We calculate the distance to the site's neighbours and change in volume per atom of 15 point defects in crystals that contain germanium with r2SCAN in VASP 6.6.1 and collect the values in the table below.

| crystal | crystal structure | defect | mean distance to neighbours (Å) | change in volume (%) |
|---|---|---|---|---|
| SiGe2 | Pm | As-doped, cell of 24 atoms | 2.463 | 0.330 |
| SiGe5N8 | Pm | 10% Ce | 2.121 | 4.697 |
| ZrTiSi2Ge2 | P2 | 25% Hf | 2.840 | 1.409 |
| Sr2GeS4 | P2_1/m | Ca-doped, cell of 28 atoms | 2.993 | -0.944 |
| Si11Ge3 | Cm | Bi-doped, cell of 28 atoms | 2.672 | 2.118 |
| TiGe3O8 | C2/m | 11.1% Bi | 2.152 | 4.535 |
| Li2AuGe | F-43m | Pd-doped, cell of 32 atoms | 2.620 | -0.966 |
| Ni4Si3Ge | Amm2 | 8.33% Al | 2.419 | 0.113 |
| Mg2Ge | antifluorite | Ag-doped, cell of 24 atoms | 2.778 | -0.394 |
| TiGeO4 | Cmmm | 12.5% N | 1.986 | 2.267 |
| Si7Ge | Pm | As-doped, cell of 32 atoms | 2.430 | -0.008 |
| Ge2TeSe | Cm | 25% Bi, −1% biaxial strain in the (010) plane | 2.935 | -0.092 |
| Si2Ge3C | P3m1 | Bi-doped, cell of 24 atoms | 2.616 | 3.764 |
| Si8GeSn3 | P31m | 4.17% Sb | 2.712 | 1.648 |
| Si2GeSnO8 | Pm | 6.25% F | 2.035 | 4.077 |

The distance to the site's neighbours ranges from 1.986 Å for TiGeO4 with 12.5% N to 2.993 Å for Ca-doped Sr2GeS4. A larger distance to the site's neighbours tends to go with a smaller change in volume per atom. ZrTiSi2Ge2 with 25% Hf breaks the pattern relative to Pd-doped Li2AuGe. Its distance to the site's neighbours is larger (2.840 Å against 2.620 Å), and still its change in volume per atom is larger (1.409 % against -0.966 %).